Overview of density, elastic constant C13 and minimum optical phonon frequency in crystals of space group P-3m1

All 10 crystals of space group P-3m1 in the table were calculated in UPET 0.3.1 with PET-MAD-S 1.6, and the density, elastic constant C13 and minimum optical phonon frequency given are the resulting values.

<table>
<tr><th>crystal</th><th>density (g/cm³)</th><th>C13 (GPa)</th><th>min. optical phonon at Γ (cm⁻¹)</th></tr>
<tr><td>NbMo2N3</td><td>8.797</td><td>259.1</td><td>−135</td></tr>
<tr><td>Nb3Mo3C2N4</td><td>8.355</td><td>208.2</td><td>90</td></tr>
<tr><td>Hf2TiSi3</td><td>7.570</td><td>115.9</td><td>109</td></tr>
<tr><td>Ag3Bi2AsSe6</td><td>7.525</td><td>47.2</td><td>−104</td></tr>
<tr><td>Cd2PbSe3</td><td>7.415</td><td>43.4</td><td>46</td></tr>
<tr><td>Ba3TiSn2O9</td><td>6.822</td><td>86.3</td><td>101</td></tr>
<tr><td>MgPb2S3</td><td>6.276</td><td>46.5</td><td>31</td></tr>
<tr><td>Ge2SnTe2Se</td><td>6.136</td><td>35.1</td><td>−92</td></tr>
<tr><td>Al6Cu2Ru</td><td>4.433</td><td>64.6</td><td>91</td></tr>
<tr><td>Ca2NF</td><td>3.016</td><td>19.1</td><td>44</td></tr>
</table>

Of all the entries, NbMo2N3 comes out with the highest elastic constant C13 (259.1 GPa) and Ca2NF with the lowest elastic constant C13 (19.1 GPa). There is a general tendency here: where the elastic constant C13 is higher, the density is usually higher as well. One exception is Al6Cu2Ru against Cd2PbSe3: Al6Cu2Ru has the higher elastic constant C13 (64.6 GPa against 43.4 GPa), yet its density is lower, at 4.433 g/cm³ compared with 7.415 g/cm³. In the table below, any negative phonon frequency should be read as an imaginary one. Such a mode shows that the structure is not stable as it stands.